# Crystals that contain chromium: density, mean nearest-neighbour distance and net spin moment per atom

This table holds the density, mean nearest-neighbour distance and net spin moment per atom of 11 crystals that contain chromium. The numbers come from PBEsol calculations run in the unnamed code. No calculation is needed for the mean atomic mass. The formula gives it.

| crystal | structure | mean atomic mass (u) | density (g/cm³) | mean nearest-neighbour distance (Å) | net moment per atom (μB) |
|---|---|---|---|---|---|
| CrPd3 | Cu3Au type | 92.8 | 10.9 | 2.712 | 0.648 |
| CrGaCo2 | Heusler | 59.9 | 8.9 | 2.443 | 0.753 |
| LaCrBiO | P4/nmm | 104.0 | 8.3 | 2.542 | 0.681 |
| MnCr5 | Cmmm | 52.5 | 7.9 | 2.424 | 0.024 |
| BaHfCr2O7 | Imma | 48.3 | 6.9 | 1.969 | 0.364 |
| CrN | I4/mmm | 33.0 | 6.5 | 2.029 | 0.000 |
| MgCr4CdSe8 | F-43m | 69.7 | 5.4 | 2.523 | 0.857 |
| Cr2FeS4 | spinel | 41.2 | 4.2 | 2.257 | 0.290 |
| LiCrSO | P3m1 | 26.7 | 3.7 | 2.193 | 0.750 |
| KCrF3 | I4/mcm | 29.6 | 3.5 | 2.227 | 0.800 |
| NaLiCr2F8 | Immm | 23.8 | 3.3 | 1.929 | 0.500 |

- Crystals with a larger mean nearest-neighbour distance tend to have a higher mean atomic mass as well.
- The trend is not strict. For KCrF3 the mean nearest-neighbour distance is 2.227 Å, for BaHfCr2O7 it is 1.969 Å. So KCrF3 has the larger mean nearest-neighbour distance. But the mean atomic mass of KCrF3 (29.6 u) is lower than that of BaHfCr2O7 (48.3 u).
- The mean nearest-neighbour distance of LaCrBiO is 2.542 Å. That of MgCr4CdSe8 is 2.523 Å, almost the same. Still, their mean atomic mass values differ clearly: 104.0 u and 69.7 u.
- Of all crystals in the table, CrPd3 has the largest mean nearest-neighbour distance (2.712 Å). NaLiCr2F8 has the smallest mean nearest-neighbour distance (1.929 Å).